The following table collects the calculated defect formation energy and gap between filled and empty levels of 10 point defects in crystals that contain gallium. The calculations were carried out in Quantum ESPRESSO 7.5 at the PBEsol level.

\begin{tabular}{lrrrr}
\hline
crystal & crystal structure & defect & defect formation energy (eV) & gap between filled and empty levels (eV) \\
\hline
AlGaAsP & Pmm2 & O interstitial, cell of 33 atoms & -2.0 & 1.233 \\
Al2Ga2SiO8 & C2/m & O vacancy (next to 1 Al and 3 Ga), cell of 38 atoms & 5.8 & 2.907 \\
AlGaInP3 & Imm2 & P vacancy (next to 2 Al and 2 Ga), cell of 29 atoms & 3.8 & 0.000 \\
ScGaIn2N4 & P3m1 & In-on-Ga antisite, cell of 32 atoms & 0.6 & 0.646 \\
Al3Ga2P5 & Cm & P vacancy (site 4 of 5), cell of 29 atoms & 4.0 & 0.000 \\
AlGa2As2P & I-4m2 & Al vacancy, cell of 29 atoms & 3.7 & 0.000 \\
Ga3In3Sb2As4 & Cm & In-on-Ga antisite (next to 3 As and 1 Sb), cell of 24 atoms & 0.1 & 0.023 \\
Ga2CS & Cm & S-on-C antisite, +3.6\% biaxial strain in the (10-10) plane, cell of 32 atoms & -1.0 & 0.000 \\
GaAlP2 & R3m & Al-on-Ga antisite, cell of 28 atoms & -0.3 & 1.455 \\
MgGa2O4 & spinel & Mg vacancy, cell of 27 atoms & 8.9 & 0.117 \\
\hline
\end{tabular}

A relation between the defect formation energy and the gap between filled and empty levels is not apparent from these data.

Each defect is neutral, and its energy is computed for atoms exchanged with the pure elements.